A comparison of minimum direct gap and surface energy across films that contain selenium

This table collects calculated minimum direct gap and surface energy for 13 films that contain selenium. The calculations were carried out in VASP 6.6.1 with PBE.

| crystal | crystal structure | film | minimum direct gap (eV) | surface energy (J/m²) |
|---|---|---|---|---|
| SnPb4Se3S2(11-20) | R-3m | 4.3 Å | 1.4 | 0.16 |
| Pb2SeS(11-20) | R-3m | 8.6 Å | 1.4 | 0.24 |
| CdHgTeSe(11-20) | R3m | 4.6 Å | 1.6 | 0.12 |
| BaSe(110) | rock salt | 14.1 Å | 1.9 | 0.59 |
| BaAg2SnSe4(001) | I222 | 4.3 Å | 1.6 | 0.22 |
| Cd3TeSeS(010) | Cm | 6.6 Å | 1.5 | 0.27 |
| Mg3TeSeS(11-20) | P3m1 | 4.3 Å | 3.1 | 0.30 |
| Zn5Se3S2(100) | I-4m2 | 4.0 Å | 2.4 | 0.26 |
| BiSbSe3(100) | Pnma | 11.6 Å | 1.1 | 0.04 |
| Zn4CdSe5(11-20) | R3m | 6.2 Å | 1.8 | 0.30 |
| MgCdSe2(11-20) | P3m1 | 6.5 Å | 2.2 | 0.34 |
| Zn4CdSe4S(100) | Imm2 | 8.2 Å | 1.8 | 0.31 |
| HgSe(11-20) | wurtzite | 4.4 Å | 1.4 | 0.07 |

The data suggest that the surface energy tends to increase with the minimum direct gap, even if not every crystal follows this. Zn5Se3S2(100) goes against this. Its minimum direct gap is larger than that of Zn4CdSe4S(100) (2.4 eV against 1.8 eV), yet its surface energy is lower (0.26 J/m² against 0.31 J/m²). BaSe(110) comes out with the highest surface energy in the table, 0.59 J/m², whilst BiSbSe3(100) has the lowest surface energy, 0.04 J/m².